## Elemental crystals: elastic constant C12, Poisson's ratio, longitudinal speed of sound and density of states near the Fermi level

Below are 8 elemental crystals with their elastic constant C12, Poisson's ratio, longitudinal speed of sound and density of states near the Fermi level. The values come from calculations with LDA, run in CP2K.

```json
[
  {"crystal": "Sn (diamond)", "C12 (GPa)": 32.37, "Poisson's ratio": 0.2471, "longitudinal speed of sound (km/s)": 3.719, "DOS within 0.2 eV of the Fermi level (states/eV per atom)": 0.03},
  {"crystal": "Ti (fcc)", "C12 (GPa)": 114.60, "Poisson's ratio": 0.3884, "longitudinal speed of sound (km/s)": 5.784, "DOS within 0.2 eV of the Fermi level (states/eV per atom)": 1.57},
  {"crystal": "Ag (fcc)", "C12 (GPa)": 121.83, "Poisson's ratio": 0.3687, "longitudinal speed of sound (km/s)": 4.126, "DOS within 0.2 eV of the Fermi level (states/eV per atom)": 0.26},
  {"crystal": "V (bcc)", "C12 (GPa)": 153.88, "Poisson's ratio": 0.4410, "longitudinal speed of sound (km/s)": 5.993, "DOS within 0.2 eV of the Fermi level (states/eV per atom)": 1.65},
  {"crystal": "Cr (bcc)", "C12 (GPa)": 177.26, "Poisson's ratio": 0.3108, "longitudinal speed of sound (km/s)": 7.874, "DOS within 0.2 eV of the Fermi level (states/eV per atom)": 0.68},
  {"crystal": "Mo (bcc)", "C12 (GPa)": 189.21, "Poisson's ratio": 0.3128, "longitudinal speed of sound (km/s)": 6.707, "DOS within 0.2 eV of the Fermi level (states/eV per atom)": 0.59},
  {"crystal": "Co (hcp)", "C12 (GPa)": 208.72, "Poisson's ratio": 0.2933, "longitudinal speed of sound (km/s)": 6.705, "DOS within 0.2 eV of the Fermi level (states/eV per atom)": 0.80},
  {"crystal": "Mn (fcc)", "C12 (GPa)": 283.00, "Poisson's ratio": 0.3151, "longitudinal speed of sound (km/s)": 7.740, "DOS within 0.2 eV of the Fermi level (states/eV per atom)": 1.39}
]
```

The density of states near the Fermi level ranges from 0.03 states/eV per atom for Sn to 1.65 states/eV per atom for V. Crystals with a higher Poisson's ratio mostly have a higher density of states near the Fermi level. One exception is Ag. It has a higher Poisson's ratio than Co (0.3687 against 0.2933), but a lower density of states near the Fermi level (0.26 states/eV per atom against 0.80 states/eV per atom).